For each of 8 point defects in crystals that contain oxygen, the table shows the maximum shift of a host atom and outward shift of the neighbours. These figures were computed with PBEsol, using VASP 6.6.1.

```
crystal    crystal structure                                                     defect  max. shift of a host atom (Å)  mean outward shift of neighbours (Å)
SiGeSn2O8               Cmmm                               Sn vacancy, cell of 23 atoms                          0.198                                  0.05
HfTi3O8                P-4m2                  O vacancy (site 3 of 4), cell of 47 atoms                          0.206                                  0.05
MgZn2O3                 P31m                 Zn vacancy (site 2 of 2), cell of 35 atoms                          0.195                                  0.18
Sr2GaSbO6             P4/mbm                               Sr vacancy, cell of 39 atoms                          0.151                                  0.12
TiIrO4                  Cmmm        O vacancy (next to 1 Ir and 2 Ti), cell of 23 atoms                          0.516                                 -0.04
Re3MoO12              P4/mmm                  O vacancy (site 5 of 5), cell of 31 atoms                          0.100                                  0.10
GaInCu2O4               P2/m  O vacancy (next to 1 Cu, 1 Ga and 2 In), cell of 31 atoms                          0.469                                 -0.15
Y2TaNbO8                  P2           Ta-on-Y antisite (site 2 of 2), cell of 24 atoms                          0.212                                 -0.16
```

As a rule here, the outward shift of the neighbours is smaller in crystals whose maximum shift of a host atom is larger. Compare the Zn vacancy in MgZn2O3 with the O vacancy in Re3MoO12. With 0.195 Å against 0.100 Å, the Zn vacancy in MgZn2O3 has the larger maximum shift of a host atom. Its outward shift of the neighbours, however, is larger, at 0.18 Å against 0.10 Å.